**Mean nearest-neighbour distance, work function and surface energy in films that contain silicon**

The following table contains the mean nearest-neighbour distance, work function and surface energy of 8 films that contain silicon. None of the values are measured. They were obtained from calculations with r2SCAN+D3(BJ)-ATM in the unnamed plane-wave code.

| crystal | crystal structure | film | mean nearest-neighbour distance (Å) | work function (eV) | surface energy (J/m²) |
|---|---|---|---|---|---|
| RuSi(001) | P2_13 | 11.8 Å | 2.3914 | 4.63 | 2.55 |
| WSiGe(110) | I4mm | 9.3 Å | 2.5367 | 4.34 | 2.38 |
| NbSiAs(100) | P4/nmm | 6.9 Å | 2.5600 | 4.46 | 2.24 |
| TiWSi2Ge2(110) | F222 | 4.1 Å | 2.4631 | 4.24 | 1.99 |
| ThCu2Si2(100) | I4/mmm | 6.1 Å | 2.4967 | 4.22 | 1.94 |
| HfTiSi3Ge(100) | C2 | 8.6 Å | 2.5220 | 4.12 | 1.88 |
| Ti3MoSi2C6(100) | C2 | 9.7 Å | 1.8970 | 3.90 | 1.73 |
| ThGaSi(100) | I-4m2 | 6.2 Å | 2.6435 | 3.78 | 1.42 |

The largest work function in the table belongs to RuSi(001) (4.63 eV), while ThGaSi(100) has the smallest (3.78 eV). A larger work function usually goes together with a higher surface energy in this table. Not every pair follows this rule. With 4.46 eV against 4.34 eV, NbSiAs(100) has a larger work function than WSiGe(110), but its surface energy is lower: 2.24 J/m² compared with 2.38 J/m².